Results for crystals that contain tin: Poisson's ratio and Young's modulus

Below are the Poisson's ratio and Young's modulus of 11 crystals that contain tin. All values were calculated at the LDA level with CP2K 2026.2.

```
crystal        structure  Poisson's ratio  Young's modulus (GPa)
GeSn2Se4            C2/m            0.336                     50
Ca2Sn       antifluorite            0.236                     56
Sn3Se4S2              Cm            0.259                     56
ZnCdSn2Sb4           I-4            0.290                     61
TiSnS4              Imma            0.262                     68
Ge3Sn5             P-43m            0.237                     83
SiGe4Sn3           P-43m            0.225                    102
Si4GeSn3              P2            0.237                    109
Si7Sn              P-43m            0.230                    142
Si2Ge2SnC           Imm2            0.213                    171
SnC            rock salt            0.214                    265
```

The Poisson's ratio and the Young's modulus broadly move in opposite directions. Crystals with a higher Poisson's ratio mostly have a lower Young's modulus. One departure from the trend: TiSnS4 has a higher Poisson's ratio than Ca2Sn (0.262 versus 0.236), while its Young's modulus is higher (68 GPa versus 56 GPa). Although the Poisson's ratio is almost identical for Si2Ge2SnC (0.213) and SnC (0.214), the Young's modulus differs markedly: 171 GPa against 265 GPa. The highest Young's modulus in the table belongs to SnC (265 GPa), and the lowest to GeSn2Se4 (50 GPa).